The table lists the elastic constant C11, formation energy and Debye temperature of 9 crystals that contain tin, calculated with PBEsol in VASP 6.6.1.

```
crystal     structure  C11 (GPa)  formation energy (eV/atom)  elastic Debye temperature (K)
KSnPBr2         P-6m2       36.1                      −0.698                          157.7
TiSnS4            I-4       22.9                      −0.668                          197.6
GeSnS4            I-4       31.1                      −0.333                          192.0
ZnBeGeSnP4        I-4      125.4                      −0.199                          427.1
Cd2SiSnP4         I-4      105.8                      −0.141                          323.5
Si9Sn             I-4      151.4                       0.038                          523.1
Si3SnC4         P-43m      331.6                       0.071                          832.1
SiGe2Sn3         P3m1       88.8                       0.120                          250.3
Si2Sn           I-4m2      134.3                       0.138                          375.9
```

The formation energy and the elastic constant C11 tend to rise together: a higher formation energy usually goes with a higher elastic constant C11. SiGe2Sn3 goes against this tendency: its formation energy is higher than that of ZnBeGeSnP4 (0.120 eV/atom against −0.199 eV/atom), yet its elastic constant C11 is lower (88.8 GPa against 125.4 GPa). The tendency also fails for Si2Sn and Si3SnC4. Although Si2Sn has the higher formation energy, 0.138 eV/atom against 0.071 eV/atom for Si3SnC4, its elastic constant C11 of 134.3 GPa is lower than that of Si3SnC4, which is 331.6 GPa. The 5 crystals that contain silicon have a mean formation energy of 0.045 eV/atom, while the others have one of −0.475 eV/atom. Not all of these crystals are known to be makeable, since some exist only on paper, and calculations of this kind do not settle the question.